# Substitution energy, change in volume per atom and distance to the site's neighbours of potassium-doped crystals

This page collects substitution energy, change in volume per atom and distance to the site's neighbours for 10 potassium-doped crystals. All values come from PET-OMat-S calculations in UPET 0.3.1.

| crystal | crystal structure | defect | substitution energy (eV) | change in volume (%) | mean distance to neighbours (Å) |
|---|---|---|---|---|---|
| BaF2 | fluorite | K-doped, cell of 24 atoms | 6.195 | 0.7 | 2.82 |
| Ba3SrNb2O9 | P-3m1 | K-doped, cell of 30 atoms | 3.816 | -0.9 | 3.03 |
| Sr3AlO4F | I4/mcm | K-doped, cell of 36 atoms | 3.008 | 1.3 | 2.99 |
| SrB6 | Pm-3m | K-doped, cell of 56 atoms | 2.494 | 0.2 | 3.09 |
| BaSrPt2As2 | P-3m1 | K-doped, cell of 24 atoms | 1.691 | -0.2 | 3.52 |
| Sr2TiNbO6 | I4/m | K-doped, cell of 30 atoms | 1.532 | -0.1 | 2.87 |
| SrPtSi | P2_13 | K-doped, cell of 24 atoms | 1.465 | 0.5 | 3.69 |
| LaAu | Cmcm | K-doped, cell of 24 atoms | 1.451 | 0.8 | 3.36 |
| NaF | rock salt | K-doped, cell of 32 atoms | 0.453 | 3.7 | 2.51 |
| CsF | rock salt | K-doped, cell of 32 atoms | 0.048 | -1.9 | 2.88 |

The substitution energy does not follow the distance to the site's neighbours in any clear way here. Of all crystals in the table, K-doped BaF2 has the highest substitution energy (6.195 eV) and K-doped CsF the lowest (0.048 eV). We treat the defects as neutral and compute their energies for atom exchange with the pure elements.